For 7 point defects in crystals that contain zirconium, the table gives the change in volume per atom and distance to the site's neighbours that PET-OMAD-S calculations in UPET yield.

| crystal | crystal structure | defect | change in volume (%) | mean distance to neighbours (Å) |
|---|---|---|---|---|
| ZrTi2N3 | P-3m1 | 11.1% Nb | -0.5 | 2.2307 |
| ZrTa5C6 | P-3m1 | N-doped, cell of 48 atoms | -0.1 | 2.2772 |
| ZrTaC2 | R-3m | N-doped, cell of 28 atoms | -0.3 | 2.2925 |
| Zr2SnC | P6_3/mmc | 6.25% Sc | 0.0 | 2.3020 |
| Zr3HfCN3 | P3m1 | 16.7% O | 0.2 | 2.4395 |
| ZrTiSi2 | P2_1/m | 25% Al | 3.2 | 2.6870 |
| Li2ZrRh4Bi | R-3m | 6.25% Ag | 1.3 | 2.9132 |

The distance to the site's neighbours ranges from 2.2307 Å for ZrTi2N3 with 11.1% Nb to 2.9132 Å for Li2ZrRh4Bi with 6.25% Ag. When we move to crystals whose change in volume per atom is larger, the distance to the site's neighbours mostly becomes larger too. N-doped ZrTa5C6 runs against this tendency: its change in volume per atom is larger than that of N-doped ZrTaC2 (-0.1 % against -0.3 %), yet its distance to the site's neighbours is smaller (2.2772 Å against 2.2925 Å). Crystals that contain carbon, 4 in this table, reach a mean distance to the site's neighbours of 2.3278 Å, while the others average 2.6103 Å.